# Reading a table of nitrogen vacancies in crystals that contain nitrogen: density of states near the Fermi level, maximum shift of a host atom, defect formation energy and outward shift of the neighbours

We begin with a table of 7 nitrogen vacancies in crystals that contain nitrogen, giving the density of states near the Fermi level, maximum shift of a host atom, defect formation energy and outward shift of the neighbours of each as calculated with r2SCAN in the unnamed program.

```
crystal,crystal structure,defect,DOS within 0.4 eV of the Fermi level (states/eV per atom),max. shift of a host atom (Å),defect formation energy (eV),mean outward shift of neighbours (Å)
Mn6ZnGeN2,P4/mmm,"N vacancy, cell of 39 atoms",0.51,0.07,1.590,-0.1
Nb2W2CN3,Pm,"N vacancy (site 3 of 3), cell of 23 atoms",0.28,0.09,3.299,0.0
NbMoN2,Pmm2,"N vacancy (next to 2 Mo and 4 Nb), cell of 31 atoms",0.37,0.03,2.745,0.0
Zr2HfN3,Cm,"N vacancy (site 6 of 6), cell of 35 atoms",0.27,0.09,3.678,0.0
Hf2Ti2NbN5,R3m,"N vacancy (site 1 of 5), cell of 39 atoms",0.36,0.14,3.140,0.0
HfTi2CN2,Imm2,"N vacancy (site 2 of 2), cell of 29 atoms",0.33,0.10,3.014,0.1
Zr2CN,P4/mmm,"N vacancy, cell of 31 atoms",0.24,0.10,3.872,0.1
```

Crystals with a higher defect formation energy tend, on the whole, to have a lower density of states near the Fermi level. Compare the N vacancy in Hf2Ti2NbN5 with the N vacancy in HfTi2CN2: the N vacancy in Hf2Ti2NbN5 has the higher defect formation energy, 3.140 eV as against 3.014 eV, and yet its density of states near the Fermi level (0.36 states/eV per atom) is higher than that of the N vacancy in HfTi2CN2 (0.33 states/eV per atom). The highest defect formation energy in the table belongs to the N vacancy in Zr2CN, at 3.872 eV, and the lowest to the N vacancy in Mn6ZnGeN2, at 1.590 eV.

Each defect is neutral, and its energy is given for atoms exchanged with the pure elements.